**Calculated layer spacing, minimum direct gap, mean nearest-neighbour distance and energy above the bulk of sheets that contain selenium**

The following table contains calculated layer spacing, minimum direct gap, mean nearest-neighbour distance and energy above the bulk for 9 sheets that contain selenium. The calculations used rev-vdW-DF2 as implemented in CP2K.

| crystal | form | layer spacing (Å) | minimum direct gap (eV) | mean nearest-neighbour distance (Å) | energy above the bulk (J/m²) |
|---|---|---|---|---|---|
| WSe2 | 4 layers | 6.6330 | 1.52 | 2.55 | 0.4 |
| WSeS | 3 layers | 6.4891 | 1.47 | 2.46 | 0.4 |
| MoSe2 | 2 layers | 6.5576 | 1.43 | 2.55 | 0.4 |
| CdPSe3 | 2 layers | 6.7082 | 1.36 | 2.36 | 0.3 |
| ZrSeS | 4 layers | 6.0474 | 1.19 | 2.61 | 0.4 |
| Sn2SeS3 | 2 layers | 5.8699 | 0.99 | 2.64 | 0.3 |
| MoSeS | 2 layers | 6.3223 | 0.99 | 2.46 | 0.5 |
| In2TeSe | 3 layers | 8.6717 | 0.56 | 2.78 | 0.3 |
| BiSbSe3 | 3 layers | 9.6011 | 0.30 | 2.91 | 0.4 |

The mean nearest-neighbour distance tends to fall as the minimum direct gap rises across the table. Contrary to this tendency, the mean nearest-neighbour distance of WSe2 (2.55 Å) is larger than that of CdPSe3 (2.36 Å), even though the minimum direct gap of WSe2 (1.52 eV) is larger than that of CdPSe3 (1.36 eV).